**Computed elastic constant C33, maximum zone-centre phonon frequency without LO shift and bulk modulus for crystals of space group R3**

Table 1 lists the elastic constant C33, maximum zone-centre phonon frequency without LO shift and bulk modulus of 14 crystals of space group R3, calculated at the MACE-MPA-0 level with MACE.

\begin{tabular}{lrrr}
\hline
crystal & C33 (GPa) & max. phonon at Γ, no LO shift (cm⁻¹) & bulk modulus (GPa) \\
\hline
Ni3PtGe4 & 154.3 & 197 & 125 \\
NaNb2AgO6 & 156.2 & 856 & 105 \\
Sc2TiBiO6 & 181.4 & 563 & 137 \\
V3FeSi4 & 181.4 & 423 & 158 \\
Zr2FeCuO6 & 190.1 & 599 & 152 \\
ScIn3O6 & 210.2 & 584 & 156 \\
Mn2CdSnO6 & 228.1 & 577 & 158 \\
Ni4Si3Ge & 230.1 & 351 & 174 \\
MgCdGe2O6 & 237.9 & 661 & 157 \\
Nb3CoAgMo3 & 241.8 & 209 & 185 \\
LiAlSn2O6 & 249.7 & 659 & 143 \\
Cu4SiGeSn2O12 & 263.0 & 648 & 186 \\
CoNi2TeO6 & 283.1 & 655 & 170 \\
Al4Pt3Rh & 288.0 & 320 & 185 \\
\hline
\end{tabular}

Of all entries, Al4Pt3Rh has the highest elastic constant C33 (288.0 GPa) and Ni3PtGe4 the lowest (154.3 GPa). There is a clear tendency for the bulk modulus to be higher in crystals whose elastic constant C33 is higher.

Exceptions do occur. LiAlSn2O6 has a higher elastic constant C33 than V3FeSi4 (249.7 GPa against 181.4 GPa), yet its bulk modulus is lower (143 GPa against 158 GPa). Likewise, CoNi2TeO6 shows a higher elastic constant C33 than Nb3CoAgMo3 (283.1 GPa and 241.8 GPa, respectively) but a bulk modulus that is lower (170 GPa against 185 GPa).